Listed below are the minimum direct gap and mean nearest-neighbour distance of 10 films that contain oxygen, as calculated with r2SCAN in VASP.

```
crystal       crystal structure    film  minimum direct gap (eV)  mean nearest-neighbour distance (Å)
Cs2O(11-20)                R-3m   8.2 Å                      1.1                               2.6714
Bi2O3(010)               P2_1/c   8.1 Å                      3.1                               2.1102
HfSnO4(010)              P2_1/c   7.2 Å                      2.9                               1.9983
ZnCdO2(010)                  Cm   8.5 Å                      1.1                               1.9878
Zn2SnO4(010)               Pbam  14.6 Å                      1.9                               1.9433
GeO2(100)                  Pbcn   6.5 Å                      2.7                               1.8230
SnSiO4(100)              Pmn2_1   8.9 Å                      1.0                               1.8045
SiGeO4(001)              P2_1/c   9.4 Å                      3.3                               1.7233
V2O5(010)                  Pmmn  11.7 Å                      1.9                               1.6976
NaNO2(010)                 Imm2   8.1 Å                      2.2                               1.5374
```

In this table, the minimum direct gap and the mean nearest-neighbour distance show no clear relation. The minimum direct gap is largest for SiGeO4(001) (3.3 eV) and smallest for SnSiO4(100) (1.0 eV).